## The surface energy, band gap and ionisation energy of films with (010) faces that contain nitrogen from calculation

Using VASP 6.6.1 and PBEsol, we determined the surface energy, band gap and ionisation energy of 10 films with (010) faces that contain nitrogen. The table summarizes these results.

```
crystal,crystal structure,film,surface energy (J/m²),band gap (eV),ionisation energy (eV)
Si2SnN4(010),P2_1/m,7.6 Å,2.1,0.166,5.66
CaLiN(010),Pnma,3.6 Å,0.9,0.228,2.40
In4N3Cl3(010),Cm,7.6 Å,0.3,0.238,5.52
SiGeSnN4(010),P2_1/m,7.8 Å,1.9,0.280,5.74
ScAlN2(010),C2/m,4.5 Å,3.2,0.383,3.84
Ge2SnN4(010),P2_1/m,6.4 Å,1.8,0.667,6.03
Sc2GaInN4(010),P2_1/m,6.3 Å,2.0,0.767,4.23
GeSnN2(010),Ima2,3.8 Å,1.2,0.867,5.00
InAlN2(010),Cm,6.6 Å,1.7,1.181,5.47
ScInN2(010),Pmc2_1,6.1 Å,1.3,1.227,5.32
```

Within this set of crystals, the band gap showed no clear dependence on the ionisation energy.